Calculations with PBE in VASP supply the minimum optical phonon frequency, formation energy and maximum zone-centre phonon frequency without LO shift of the 13 crystals that contain gallium gathered in the following table. The mean atomic mass is given by the chemical formula alone and was not calculated.

```
crystal       structure  min. optical phonon at Γ (cm⁻¹)  mean atomic mass (u)  formation energy (eV/atom)  max. phonon at Γ, no LO shift (cm⁻¹)
GaPO4            P3_121                            52.80                  27.4                     -2.1231                                1133.3
CsRbGa2S4            C2                            21.55                  60.8                     -1.0420                                 358.2
Zn2GaNi          P4/mmm                            45.73                  64.8                     -0.0944                                 215.6
GaIn3Sb4          P-43m                            34.10                 112.7                     -0.1221                                 183.5
AlGaIn2Sb4        P-42m                            38.00                 101.7                     -0.1290                                 283.1
SrLi3GaTe4        P-43m                            45.34                  76.5                     -0.7386                                 357.0
GaInP2           Pmn2_1                            61.83                  61.6                     -0.2968                                 350.3
GaCuAsCl     I2_12_12_1                           -32.55                  60.9                     -0.2724                                 290.9
Al2Ga2InAs5         R3m                            38.05                  68.3                     -0.3626                                 355.5
Ga2PCl           Pmn2_1                           -59.41                  51.5                     -0.3898                                 318.5
GaInO3              R-3                           125.51                  46.5                     -1.6650                                 608.0
Ga2O3              C2/m                           104.88                  37.5                     -1.8410                                 705.8
Ga3InN4           P-43m                           146.33                  47.5                     -0.2788                                 630.4
```

Broadly, the maximum zone-centre phonon frequency without LO shift and the formation energy move in opposite directions, with some exceptions. For Ga3InN4, the maximum zone-centre phonon frequency without LO shift of 630.4 cm⁻¹ exceeds the 357.0 cm⁻¹ of SrLi3GaTe4, yet its formation energy is higher, -0.2788 eV/atom against -0.7386 eV/atom, contrary to the trend. The 3 crystals that contain oxygen have a mean formation energy of -1.8764 eV/atom, the others one of -0.3726 eV/atom.

Imaginary phonon frequencies appear in the table with a negative sign. Their presence implies that the structure is not stable in this form.